Calculated estimated Vickers hardness and longitudinal speed of sound for a set of crystals of two elements

The table below gives the estimated Vickers hardness and longitudinal speed of sound of 9 crystals of two elements, all calculated with PET-OMAD-S in UPET 0.3.1.

| crystal | estimated Vickers hardness (GPa) | longitudinal speed of sound (km/s) |
|---|---|---|
| InAs (wurtzite) | 3.7 | 3.90 |
| Ge7Sn3 (R3m) | 4.2 | 4.05 |
| SiGe (P3m1) | 6.9 | 5.89 |
| Ge9Sn (R3m) | 5.1 | 4.41 |
| GaAs (wurtzite) | 5.5 | 4.64 |
| Ge11C (Cm) | 6.4 | 4.87 |
| Si5C (P3m1) | 8.8 | 8.42 |
| Si3Sn (P3m1) | 5.5 | 5.73 |
| SiGe9 (Cm) | 6.2 | 4.90 |

The longitudinal speed of sound ranges from 3.90 km/s for InAs to 8.42 km/s for Si5C. As a tendency, a higher longitudinal speed of sound goes with a higher estimated Vickers hardness. Not every pair follows the tendency. Si3Sn has a higher longitudinal speed of sound than Ge11C (5.73 km/s against 4.87 km/s), yet its estimated Vickers hardness of 5.5 GPa is lower than the 6.4 GPa of Ge11C. Averaged over the 4 crystals that contain silicon, the longitudinal speed of sound is 6.24 km/s, against 4.37 km/s for the rest.